Computed elastic constant C12, formation energy and Debye temperature of crystals of space group R-3m that contain fluorine

Here 11 crystals of space group R-3m that contain fluorine appear with their elastic constant C12, formation energy and Debye temperature, each computed with PET-MAD-S 1.6 using UPET.

| crystal | C12 (GPa) | formation energy (eV/atom) | elastic Debye temperature (K) |
|---|---|---|---|
| Ag2BrF | 59.09 | −0.85 | 159 |
| AgHF2 | 39.37 | −1.40 | 121 |
| KClF2 | 23.14 | −1.80 | 229 |
| NaTlF4 | 61.10 | −2.40 | 277 |
| Zr2HfMoF12 | 44.88 | −3.29 | 353 |
| BaCdF4 | 76.49 | −3.30 | 203 |
| SrCdF4 | 72.57 | −3.38 | 332 |
| CsLuF4 | 48.60 | −3.92 | 268 |
| RbLuF4 | 54.06 | −3.94 | 288 |
| KLuF4 | 53.52 | −3.97 | 323 |
| KYF4 | 51.45 | −4.03 | 384 |

Of all entries, Ag2BrF reaches the highest formation energy (−0.85 eV/atom), while KYF4 stays at the lowest (−4.03 eV/atom). The table shows a tendency for the formation energy to decrease as the Debye temperature increases. Zr2HfMoF12 and CsLuF4 go against this tendency: Zr2HfMoF12 has the higher Debye temperature (353 K against 268 K), yet its formation energy is higher (−3.29 eV/atom against −3.92 eV/atom). A further counterexample comes from NaTlF4 and BaCdF4. The Debye temperature of NaTlF4 (277 K) exceeds that of BaCdF4 (203 K), yet NaTlF4 has a formation energy of −2.40 eV/atom, which is higher than the −3.30 eV/atom of BaCdF4. Crystals that contain lutetium (3 of them) reach a mean formation energy of −3.94 eV/atom, against −2.56 eV/atom for the rest.